## A comparison of band gap and formation energy for crystals of space group P4/mmm that contain sulfur

For this report, the band gap and formation energy of 8 crystals of space group P4/mmm that contain sulfur were calculated with PBE using Quantum ESPRESSO, and the results are collected in the following table. In general, PBE underestimates band gaps relative to measured values.

```
crystal     band gap (eV)  formation energy (eV/atom)
Sn6TeSe2S3           0.00                      -0.363
ScCo2CuS4            0.00                      -0.423
CdPbSeS              0.00                      -0.446
CdPb3Te2S2           0.00                      -0.364
RbHf2AlS6            0.27                      -1.204
BaNa4S2I2            2.10                      -1.333
BaNa4S2Br2           2.16                      -1.432
BaNa4S2Cl2           2.31                      -1.482
```

The band gap and the formation energy appear to be inversely linked, since a larger band gap generally comes with a lower formation energy in this set. Moving down the group in BaNa4S2Cl2 2.31 eV, BaNa4S2Br2 2.16 eV, BaNa4S2I2 2.10 eV, where only one element is varied, the band gap becomes smaller with each step. If the table is split into the 3 crystals that contain sodium and the others, the mean band gap is 2.19 eV for the first group and 0.05 eV for the second.